## Band gap, volume per atom and formation energy calculated for crystals that contain fluorine

The 14 crystals that contain fluorine in the table below were treated with AM05 in SIESTA, and their calculated band gap, volume per atom and formation energy are listed.

```
crystal	structure	band gap (eV)	volume per atom (Å³)	formation energy (eV/atom)
HfGe3F10	Pmmm	2.56	11.865	-2.6212
Mn3NiF8	P2/m	0.62	12.140	-2.1917
Ca3BeF8	Cmmm	5.90	12.202	-3.5665
Mn3CuF8	P2/m	0.00	12.232	-2.1847
Li2F	CdI2 type	0.00	12.300	-1.8772
Mn3FeF8	P2/m	0.00	12.427	-2.2490
Ca3MgF8	Cmmm	6.65	12.763	-3.8790
LiAgF	P2/m	0.00	13.224	-1.5021
HfSn3F10	Pmmm	2.16	13.338	-2.8373
Ca3CdF8	Cmmm	5.20	13.498	-3.6013
LiAgF	C2/m	0.00	13.754	-1.5785
Y3CF5	P-62m	1.14	14.290	-2.9866
Ag2F	CdI2 type	0.00	14.768	-0.6763
Rb2CdPbF6	P4/mmm	1.58	20.319	-2.4665
```

The formation energy broadly decreases as the band gap increases across the table. The comparison of HfGe3F10 with Y3CF5 runs counter to this trend. Although HfGe3F10 has the larger band gap of the two (2.56 eV against 1.14 eV), its formation energy is higher (-2.6212 eV/atom against -2.9866 eV/atom). The 3 crystals that contain calcium have a mean band gap of 5.92 eV, compared with 0.73 eV for the remainder.